### The minimum direct gap, effective electron mass and mean nearest-neighbour distance of crystals that contain hafnium

Here we collect 6 crystals that contain hafnium and list their minimum direct gap, effective electron mass and mean nearest-neighbour distance. All values were calculated with mBEEF, using VASP.

| crystal | structure | minimum direct gap (eV) | electron mass (mₑ) | mean nearest-neighbour distance (Å) |
|---|---|---|---|---|
| HfRhAs | half-Heusler | 0.534 | 0.2 | 2.593 |
| HfZnCu2Se4 | I-4 | 1.550 | 0.6 | 2.452 |
| HfSnS4 | I-4 | 2.050 | 0.6 | 2.386 |
| Lu2MgHfO6 | R3 | 5.544 | 0.5 | 2.073 |
| MgSc2HfO6 | R3 | 5.188 | 2.9 | 2.050 |
| MgHfAl2O6 | R3 | 6.126 | 1.1 | 1.899 |

- If we sort the table by mean nearest-neighbour distance, HfRhAs comes out on top with 2.593 Å and MgHfAl2O6 at the bottom with 1.899 Å.
- As a rule, the crystals with a larger minimum direct gap have a smaller mean nearest-neighbour distance, though the rule is not strict.
- The tendency does not hold everywhere. Take Lu2MgHfO6 and MgSc2HfO6: Lu2MgHfO6 has the larger minimum direct gap, 5.544 eV against 5.188 eV, but its mean nearest-neighbour distance of 2.073 Å is larger than the 2.050 Å of MgSc2HfO6.